The table below lists the density and mean nearest-neighbour distance of 9 crystals of space group P-3m1 that contain phosphorus, all of which I calculated with MACE-MPA-0 in MACE.

```
crystal    density (g/cm³)  mean nearest-neighbour distance (Å)
ZrCu2P2               5.99                               2.3780
LiPS2                 2.50                               2.5304
NbMnP2                6.12                               2.3813
VMnP2                 5.49                               2.3234
TaMnP2                8.82                               2.3731
Y2PTe2S               5.55                               2.7879
ScBP2                 3.25                               2.2503
Ag3Bi2PS6             6.32                               2.7422
FeMoP2                6.92                               2.2965
```

No crystal here exceeds the mean nearest-neighbour distance of Y2PTe2S, which is 2.7879 Å, and none falls below that of ScBP2, which is 2.2503 Å. Knowing the mean nearest-neighbour distance of a crystal in this table tells little about its density. The mean nearest-neighbour distance changes direction along the series VMnP2 2.3234 Å, NbMnP2 2.3813 Å, TaMnP2 2.3731 Å, in which only one element moves down its group. NbMnP2 and TaMnP2 have nearly the same mean nearest-neighbour distance, 2.3813 Å and 2.3731 Å, but clearly different densities: 6.12 g/cm³ and 8.82 g/cm³.